**Maximum atomic spin moment and gap between filled and empty levels for iodine vacancies**

Calculated values (HSE06@PBE, GPAW) of the maximum atomic spin moment and gap between filled and empty levels are tabulated for 6 iodine vacancies. The calculations used structures previously relaxed with PBE+D3(BJ).

| crystal | crystal structure | defect | max. spin moment of an atom (μB) | gap between filled and empty levels (eV) |
|---|---|---|---|---|
| LaIO | P4/nmm | I vacancy, cell of 23 atoms | 0.036 | 0.52 |
| MgPbI4 | P-3m1 | I vacancy (next to 3 Pb), cell of 23 atoms | 0.095 | 0.60 |
| LiAuI4 | P2_1/c | I vacancy (2-fold site), cell of 23 atoms | 0.185 | 0.54 |
| CdHg3I8 | P-42m | I vacancy (next to 1 Cd and 1 Hg), cell of 23 atoms | 0.218 | 0.87 |
| PI3 | R-3 | I vacancy, cell of 31 atoms | 0.285 | 1.61 |
| NbSbI4Cl4 | Imm2 | I vacancy (1-fold site), cell of 29 atoms | 0.297 | 0.46 |

The maximum atomic spin moment does not follow the gap between filled and empty levels in any clear way here. Maximum atomic spin moment: maximum for the I vacancy in NbSbI4Cl4 (0.297 μB), minimum for the I vacancy in LaIO (0.036 μB).